**Calculated mean nearest-neighbour distance, minimum direct gap and density of crystals that contain tellurium**

I calculated the mean nearest-neighbour distance, minimum direct gap and density of 8 crystals that contain tellurium with OFR2, running VASP 6.6.1, and set out the values in the table below. I have included the mean atomic mass for reference. It is taken from the formula, not computed.

| crystal | structure | mean nearest-neighbour distance (Å) | minimum direct gap (eV) | density (g/cm³) | mean atomic mass (u) |
|---|---|---|---|---|---|
| TeO3 | R-3c | 1.94 | 1.48 | 6.3 | 43.9 |
| BeTe | zinc blende | 2.44 | 3.78 | 5.1 | 68.3 |
| ZrTeO | P4/nmm | 2.47 | 0.99 | 6.6 | 78.3 |
| Mg2Zn2CdTe5 | I-4m2 | 2.70 | 1.67 | 5.0 | 93.0 |
| SiTe2 | I-42d | 2.52 | 1.57 | 4.8 | 94.4 |
| Sr2CaTe3 | P-3m1 | 3.24 | 2.67 | 4.8 | 99.7 |
| GeTe | R3m | 2.81 | 0.59 | 6.3 | 100.1 |
| PbTe | NiAs type | 3.25 | 0.30 | 8.1 | 167.4 |

There is a tendency, though not a strict one, for the density to decrease as the minimum direct gap increases. I note an exception in BeTe and SiTe2. Although BeTe has a larger minimum direct gap (3.78 eV) than SiTe2 (1.57 eV), its density of 5.1 g/cm³ is higher than the 4.8 g/cm³ found for SiTe2. The largest minimum direct gap in the table belongs to BeTe and the smallest to PbTe.